# Results for crystals that contain selenium: band gap, density, effective electron mass and volume per atom

The table below lists 15 crystals that contain selenium with their band gap, density, effective electron mass and volume per atom. All values were calculated with WC in SIESTA.

```
crystal             band gap (eV)  density (g/cm³)  electron mass (mₑ)  volume per atom (Å³)
HfSe2 (Pca2_1)              0.712              8.4               0.609                22.117
NaLaSe2 (R-3m)              2.058              4.7               0.543                27.957
GeSe2 (P3_121)              0.784              4.8               0.464                26.668
SrSe (rock salt)            2.353              4.6               0.352                29.919
MgPb2Se2S (P3m1)            0.447              6.9               0.243                25.228
Mg3ZnSeS3 (Pmm2)            2.593              2.9               0.214                22.826
LiInSe2 (Pna2_1)            1.654              4.4               0.213                26.332
Mg5HgSe2S4 (P3m1)           1.364              3.4               0.197                24.686
Mg7Te5SeS (Cm)              2.138              3.5               0.192                30.790
MgSe (wurtzite)             2.554              3.2               0.185                26.747
BaSe2 (C2/c)                0.366              5.1               0.147                32.230
Be2HgTe2Se (I-4m2)          0.845              6.5               0.118                23.648
Cd8Se3S5 (P3m1)             0.680              5.2               0.092                25.685
Al2CuAuSe4 (I-4)            0.655              5.7               0.091                23.132
MgCd3Se4 (Amm2)             0.977              5.0               0.090                27.974
```

Looking at the effective electron mass column, the values range from 0.090 mₑ for MgCd3Se4 up to 0.609 mₑ for HfSe2. In this table, the effective electron mass and the band gap show no clear relation. Mg3ZnSeS3 and LiInSe2 have nearly the same effective electron mass (0.214 mₑ and 0.213 mₑ), but clearly different values of the band gap: 2.593 eV and 1.654 eV.